**A comparison of formation energy, volume per atom and density across crystals of three elements**

Here we consider 16 crystals of three elements and report their formation energy, volume per atom and density, which were calculated at the rVV10 level with the unnamed code. The mean atomic mass simply reflects the formula of each crystal and is not a calculated result.

```json
[
  {"crystal": "GeSb2Te4 (R3m)", "formation energy (eV/atom)": -0.111, "volume per atom (Å³)": 32.8, "density (g/cm³)": 5.99, "mean atomic mass (u)": 118},
  {"crystal": "Ge4Te3Se (R-3m)", "formation energy (eV/atom)": -0.129, "volume per atom (Å³)": 29.0, "density (g/cm³)": 5.39, "mean atomic mass (u)": 94},
  {"crystal": "In2NCl (P3m1)", "formation energy (eV/atom)": -0.191, "volume per atom (Å³)": 24.2, "density (g/cm³)": 4.78, "mean atomic mass (u)": 70},
  {"crystal": "Ni2PtSe6 (R-3)", "formation energy (eV/atom)": -0.284, "volume per atom (Å³)": 19.9, "density (g/cm³)": 7.28, "mean atomic mass (u)": 87},
  {"crystal": "ZrSnTe4 (C2/m)", "formation energy (eV/atom)": -0.443, "volume per atom (Å³)": 32.7, "density (g/cm³)": 6.10, "mean atomic mass (u)": 120},
  {"crystal": "Sn2SeS (Pmn2_1)", "formation energy (eV/atom)": -0.540, "volume per atom (Å³)": 27.5, "density (g/cm³)": 5.27, "mean atomic mass (u)": 87},
  {"crystal": "TiSnSe4 (P2/m)", "formation energy (eV/atom)": -0.640, "volume per atom (Å³)": 25.1, "density (g/cm³)": 5.32, "mean atomic mass (u)": 80},
  {"crystal": "Hf2Te3Se (P3m1)", "formation energy (eV/atom)": -0.735, "volume per atom (Å³)": 30.1, "density (g/cm³)": 7.53, "mean atomic mass (u)": 136},
  {"crystal": "ZnPbO2 (P4mm)", "formation energy (eV/atom)": -1.172, "volume per atom (Å³)": 16.6, "density (g/cm³)": 7.62, "mean atomic mass (u)": 76},
  {"crystal": "MoTeO6 (Pm)", "formation energy (eV/atom)": -1.321, "volume per atom (Å³)": 12.5, "density (g/cm³)": 5.29, "mean atomic mass (u)": 40},
  {"crystal": "ZrCu2Cl6 (R-3)", "formation energy (eV/atom)": -1.374, "volume per atom (Å³)": 23.2, "density (g/cm³)": 3.43, "mean atomic mass (u)": 48},
  {"crystal": "Sc2TeSe2 (R-3m)", "formation energy (eV/atom)": -1.460, "volume per atom (Å³)": 26.9, "density (g/cm³)": 4.63, "mean atomic mass (u)": 75},
  {"crystal": "NbBr3O (C2/m)", "formation energy (eV/atom)": -1.673, "volume per atom (Å³)": 24.8, "density (g/cm³)": 4.66, "mean atomic mass (u)": 70},
  {"crystal": "Re3WO12 (Pmm2)", "formation energy (eV/atom)": -1.805, "volume per atom (Å³)": 12.6, "density (g/cm³)": 7.70, "mean atomic mass (u)": 58},
  {"crystal": "SrSnO2 (Cmc2_1)", "formation energy (eV/atom)": -2.152, "volume per atom (Å³)": 17.5, "density (g/cm³)": 5.64, "mean atomic mass (u)": 60},
  {"crystal": "VMoO5 (P4/n)", "formation energy (eV/atom)": -2.301, "volume per atom (Å³)": 13.3, "density (g/cm³)": 4.04, "mean atomic mass (u)": 32}
]
```

Crystals with a higher formation energy tend to have a higher mean atomic mass as well. An example of an exception is provided by In2NCl and Hf2Te3Se. The formation energy is higher for In2NCl (-0.191 eV/atom) than for Hf2Te3Se (-0.735 eV/atom), but the mean atomic mass is lower for In2NCl, at 70 u against 136 u. The mean formation energy is -1.737 eV/atom among the 6 crystals that contain oxygen and -0.591 eV/atom among the remaining ones.